## Computed defect formation energy, outward shift of the neighbours and maximum shift of a host atom for a set of germanium vacancies

Listed below are 14 germanium vacancies and their defect formation energy, outward shift of the neighbours and maximum shift of a host atom, each computed in UPET with PET-OMat-S.

```
crystal     crystal structure                                                     defect  defect formation energy (eV)  mean outward shift of neighbours (Å)  max. shift of a host atom (Å)
Si2Ge5Sn                 P3m1       Ge vacancy (next to 3 Si and 1 Sn), cell of 31 atoms                          1.33                                -0.549                            2.2
Si5Ge3                   Amm2                 Ge vacancy (site 2 of 2), cell of 31 atoms                          2.81                                -0.626                            2.2
GeAsSe                      –          Ge vacancy (site 1 of 2), sheet, cell of 23 atoms                          2.09                                -0.583                            1.0
Ge                   P4_32_12                 Ge vacancy (site 2 of 2), cell of 23 atoms                          1.75                                 0.144                            0.8
SiGe4                   I-4m2                 Ge vacancy (site 2 of 5), cell of 49 atoms                          2.88                                -0.367                            0.5
Pt2Ge                   P-62m                 Ge vacancy (site 1 of 2), cell of 26 atoms                          1.96                                -0.094                            0.4
SiGe6                    C2/m                 Ge vacancy (site 5 of 6), cell of 41 atoms                          2.41                                -0.357                            0.4
Si3Ge                    P3m1                               Ge vacancy, cell of 35 atoms                          3.45                                -0.288                            0.4
Si2Ge3Sn                   Cm                 Ge vacancy (site 4 of 4), cell of 35 atoms                          3.35                                -0.197                            0.3
GeSnO4                   Cmmm                               Ge vacancy, cell of 23 atoms                         10.96                                 0.150                            0.3
WMo3Si4Ge4               P4mm  Ge vacancy (next to 5 Ge, 4 Mo and 1 W), cell of 23 atoms                          1.33                                -0.042                            0.2
Pt4Si3Ge               Pmn2_1                               Ge vacancy, cell of 31 atoms                          0.79                                -0.065                            0.2
ZnNi2Ge               Heusler                               Ge vacancy, cell of 31 atoms                          1.42                                 0.079                            0.1
Nb5Ge3                 I4/mcm                Ge vacancy (10-fold site), cell of 31 atoms                          2.62                                -0.022                            0.1
```

Within this set, the maximum shift of a host atom cannot be inferred from the defect formation energy in any clear way. A mean defect formation energy of 5.21 eV is obtained for the 3 crystals that contain tin, compared with 2.14 eV for the others. The defect formation energies range from 0.79 eV for the Ge vacancy in Pt4Si3Ge to 10.96 eV for the Ge vacancy in GeSnO4. Energies are given for neutral defects, with the pure elements as reference for the exchanged atoms.